The calculations used PBEsol in GPAW 26.7.0 and cover 11 crystals that contain gallium. For each, the table gives the volume per atom and density.

| crystal | structure | volume per atom (Å³) | density (g/cm³) |
|---|---|---|---|
| GaPd2 | P-62m | 14.39 | 10.870 |
| Ga5W2 | P4/mbm | 15.90 | 10.684 |
| GaNi2Cu | Heusler | 11.34 | 9.177 |
| Ga4CdNiBi4 | C222 | 23.95 | 8.916 |
| ZnAl2Ga2Pt | R3m | 17.36 | 7.234 |
| Ga3BSb4 | P3m1 | 25.70 | 5.710 |
| Ga3Sb2As | Cc | 26.58 | 5.494 |
| AlGaIn2Sb4 | P-42m | 31.41 | 5.374 |
| Ga3InAs4 | Pm | 24.24 | 5.341 |
| GaAgSeS | I2_12_12_1 | 22.73 | 5.271 |
| Ga2SbP | R3m | 24.47 | 4.958 |

The largest volume per atom in the table belongs to AlGaIn2Sb4, at 31.41 Å³, and the smallest volume per atom to GaNi2Cu, at 11.34 Å³. The volume per atom mostly decreases as the density increases, so a higher density usually means a smaller volume per atom.

The tendency does not hold for Ga3BSb4 and GaAgSeS. Although Ga3BSb4 has a higher density, 5.710 g/cm³ compared with 5.271 g/cm³, its volume per atom of 25.70 Å³ is larger than the 22.73 Å³ of GaAgSeS. The higher density of Ga3BSb4 relative to GaAgSeS arises despite its larger volume per atom. It follows from the heavier atoms of Ga3BSb4. Their mean mass is 88.4 u, compared with 72.2 u for GaAgSeS. As density equals mean atomic mass over volume per atom, this explains the result. The 4 crystals that contain antimony have a mean volume per atom of 27.04 Å³, compared with 18.56 Å³ for the others. The density is almost equal for AlGaIn2Sb4 (5.374 g/cm³) and GaAgSeS (5.271 g/cm³), whereas the volume per atom is 31.41 Å³ and 22.73 Å³, respectively.

Whether all of these crystals can be made is not settled by such calculations. Some of them exist only on paper.